This brief covers 16 sheets that contain tellurium. Their layer spacing and mean nearest-neighbour distance were calculated with rev-vdW-DF2, run in Quantum ESPRESSO.

```
crystal                                  form  layer spacing (Å)  mean nearest-neighbour distance (Å)
PbBi2Te4     turned 180°, Te over a deeper Te              14.33                               3.1446
GeBi2Te4                             2 layers              13.86                               3.0424
SnBi2Te2Se2                          2 layers              13.77                               2.9740
GeSb2Te2Se2                          2 layers              13.58                               2.8723
AlCuSb4Te8                           2 layers              13.38                               2.8955
Sc4Te5Se                             2 layers               9.96                               2.7992
In2TeSe                              3 layers               8.59                               2.7640
HgPbTe2                              2 layers               8.17                               2.9175
MoTe2                    parallel, Te over Te               7.82                               2.7311
Ga5InTe6                             2 layers               7.57                               2.6003
WTe2                                 4 layers               7.11                               2.7337
MoTeSe                               3 layers               6.82                               2.6117
WTeSe                                3 layers               6.72                               2.6174
HfTe2                                2 layers               6.72                               2.8824
HfSnTe2Se2                           2 layers               6.57                               2.7435
CoTe2                                2 layers               5.60                               2.5501
```

- Values of layer spacing range from 5.60 Å for CoTe2 to 14.33 Å for PbBi2Te4.
- On the whole, the layer spacing rises with the mean nearest-neighbour distance.
- For HfSnTe2Se2 and Ga5InTe6 the order is different: HfSnTe2Se2 has the larger mean nearest-neighbour distance (2.7435 Å versus 2.6003 Å), while its layer spacing (6.57 Å) is smaller than that of Ga5InTe6 (7.57 Å).
- Similarly, HfTe2 has a larger mean nearest-neighbour distance than MoTe2, at 2.8824 Å compared with 2.7311 Å, while its layer spacing is smaller, at 6.72 Å compared with 7.82 Å.
- The mean nearest-neighbour distance is almost equal for GeSb2Te2Se2 and HfTe2, at 2.8723 Å and 2.8824 Å, yet their layer spacing differs clearly, 13.58 Å against 6.72 Å.